## Crystals that contain hafnium: volume per atom, density and minimum direct gap

The table lists volume per atom, density and minimum direct gap for 10 crystals that contain hafnium, calculated with PBEsol+U in the unnamed plane-wave code. The mean atomic mass is not a calculated result but follows from the formula.

| crystal | structure | volume per atom (Å³) | mean atomic mass (u) | density (g/cm³) | minimum direct gap (eV) |
|---|---|---|---|---|---|
| HfSiO4 | F-43m | 23.027 | 45.1 | 3.252 | 4.9 |
| Zr2HfTiS8 | P-4m2 | 19.443 | 55.4 | 4.735 | 0.7 |
| ZrHfTi2O8 | C222 | 12.792 | 41.1 | 5.338 | 2.7 |
| Zr2HfTiO8 | P-4m2 | 10.722 | 44.7 | 6.928 | 2.8 |
| HfTiO4 | P2_1/c | 11.428 | 48.4 | 7.032 | 2.5 |
| Ba2ZrHfO6 | P4/mmm | 14.493 | 64.0 | 7.337 | 3.4 |
| Ba2HfTiO6 | P4/mmm | 13.511 | 59.7 | 7.337 | 2.3 |
| HfTiO4 | P-4m2 | 10.336 | 48.4 | 7.774 | 2.8 |
| HfTiPb2O6 | P4mm | 13.393 | 73.7 | 9.135 | 2.8 |
| HfO2 | P4_2/mnm | 12.480 | 70.2 | 9.335 | 3.9 |

There is no evident relation between the density and the minimum direct gap among the crystals listed. The largest minimum direct gap is found for HfSiO4 and the smallest minimum direct gap for Zr2HfTiS8, at 4.9 eV and 0.7 eV. The mean minimum direct gap is 2.4 eV for the 7 crystals that contain titanium and 4.1 eV for the remainder.